Properties of films with (110) faces that contain carbon: ionisation energy and band gap

This table contains ionisation energy and band gap of 9 films with (110) faces that contain carbon, computed at the r2SCAN level with GPAW.

```
crystal       crystal structure              film  ionisation energy (eV)  band gap (eV)
Ge3C2(110)                 Imm2             8.1 Å                    4.80          0.194
TaC(110)            zinc blende             6.8 Å                    4.33          0.287
Al4CO4(110)              Cmc2_1             9.6 Å                    4.10          0.328
HfSi2C3(110)             Cmc2_1             9.9 Å                    3.73          0.991
CaC2(110)                I4/mmm             8.1 Å                    5.14          1.917
SnC(110)            zinc blende   8.9 Å, H-capped                    4.64          2.067
SiC(110)            zinc blende  15.4 Å, H-capped                    5.23          2.074
SrC2(110)                I4/mmm             8.7 Å                    4.79          2.128
C(110)                  diamond   5.0 Å, H-capped                    3.53          2.765
```

In these data, the ionisation energy gives no clear indication of the band gap. At the top of the range in ionisation energy stands SiC(110) with 5.23 eV. At the bottom stands C(110) with 3.53 eV. Although the ionisation energy is almost equal for Ge3C2(110) (4.80 eV) and SrC2(110) (4.79 eV), the band gap differs clearly, at 0.194 eV against 2.128 eV.